**Films with (001) faces: computed minimum direct gap, electron affinity and ionisation energy**

The table lists minimum direct gap, electron affinity and ionisation energy for 10 films with (001) faces, calculated at the LDA level with CP2K 2026.2. All crystal structures are those relaxed with r2SCAN before the present runs.

```
crystal	crystal structure	film	minimum direct gap (eV)	electron affinity (eV)	ionisation energy (eV)
YSc4N5(001)	I4/m	4.6 Å	0.46	3.11	3.6
SiGe(001)	C2/c	9.6 Å, H-capped	0.52	3.75	4.3
KNaTe(001)	Pnma	13.9 Å	1.73	2.01	3.7
Na3SbS4(001)	I-43m	17.8 Å	1.83	4.34	6.2
AgBr(001)	rock salt	14.2 Å	1.94	5.22	5.7
CaTiO3(001)	Pnma	8.0 Å	2.11	4.31	6.4
MgInBr3(001)	Pnma	22.7 Å	2.37	4.07	6.1
NaIO4(001)	I4_1/a	11.4 Å	2.40	5.96	8.4
ScGaO3(001)	Pnma	10.0 Å	2.78	3.98	6.8
CaMoO4(001)	I4_1/a	8.5 Å	3.30	4.45	7.7
```

Crystals with a higher ionisation energy mostly have a larger minimum direct gap as well, though not without exception. The tendency does not hold for SiGe(001) and KNaTe(001). With a higher ionisation energy (4.3 eV against 3.7 eV), SiGe(001) still has a smaller minimum direct gap (0.52 eV against 1.73 eV). Averaged over the 4 crystals that contain oxygen, the minimum direct gap is 2.65 eV, compared with 1.48 eV for the rest.